Calculated values of longitudinal speed of sound and formation energy are reported here for 13 crystals that contain zinc. All calculations used MACE-MPA-0+D3(BJ) as implemented in MACE.

| crystal | longitudinal speed of sound (km/s) | formation energy (eV/atom) |
|---|---|---|
| MgZnAl4O8 (F-43m) | 9.16 | −3.03 |
| Mg2ZnBe2O5 (Imm2) | 7.77 | −2.52 |
| ZnSiO3 (Amm2) | 6.78 | −2.34 |
| Mg3ZnGe2O8 (P-3m1) | 6.39 | −2.28 |
| La2ZnO4 (I4/mmm) | 5.66 | −2.99 |
| Mg3Zn2Se5 (I4/mmm) | 5.10 | −0.98 |
| Zn4CdHgS6 (Pm) | 4.51 | −0.71 |
| Zn2Be3Cd2Se7 (R3m) | 4.38 | −0.60 |
| Zn2TeSe (P3m1) | 3.86 | −0.51 |
| Mg2ZnTe2S (P3m1) | 3.81 | −0.72 |
| CaMg2ZnCd2Se6 (Cm) | 3.76 | −1.00 |
| Mg5ZnHg2Te4S4 (P1) | 3.44 | −0.77 |
| Zn2PI (P3m1) | 3.32 | −0.37 |

Crystals with a higher formation energy tend to have a lower longitudinal speed of sound. Compared with CaMg2ZnCd2Se6, Zn4CdHgS6 has a higher formation energy (−0.71 eV/atom against −1.00 eV/atom) but a higher longitudinal speed of sound (4.51 km/s against 3.76 km/s), contrary to the tendency. Zn2Be3Cd2Se7 and Mg5ZnHg2Te4S4 also depart from the tendency. Zn2Be3Cd2Se7 has the higher formation energy, −0.60 eV/atom compared with −0.77 eV/atom, but its longitudinal speed of sound of 4.38 km/s is higher than the 3.44 km/s of Mg5ZnHg2Te4S4. MgZnAl4O8 and La2ZnO4 have nearly the same formation energy (−3.03 eV/atom and −2.99 eV/atom) but clearly different longitudinal speeds of sound (9.16 km/s and 5.66 km/s). The mean formation energy is −2.63 eV/atom among the 5 crystals that contain oxygen and −0.71 eV/atom among the rest. Zn2PI has the highest formation energy, at −0.37 eV/atom. MgZnAl4O8 has the lowest, at −3.03 eV/atom.